**Table of lattice parameters a for crystals with the cubic Laves structure**

Below are the lattice parameters a of 10 crystals with the cubic Laves structure. The calculations used PBE as implemented in VASP. No calculation is needed for the mean atomic mass, since the formula determines it.

| crystal | mean atomic mass (u) | a (Å) |
|---|---|---|
| PdPt2 | 165.53 | 7.392 |
| Rb2Cd | 94.45 | 11.909 |
| Ta2Cr | 137.97 | 7.651 |
| ZnGe2 | 70.21 | 7.901 |
| Hf2Ti | 134.95 | 8.062 |
| RuOs2 | 160.51 | 7.165 |
| Sr2Be | 61.42 | 9.885 |
| Ru2Sn | 106.95 | 7.420 |
| Cs2Ru | 122.30 | 9.893 |
| V2H | 34.30 | 6.805 |

No clear trend links the lattice parameter a to the mean atomic mass across these crystals. Of all entries, Rb2Cd has the largest lattice parameter a (11.909 Å) and V2H the smallest lattice parameter a (6.805 Å).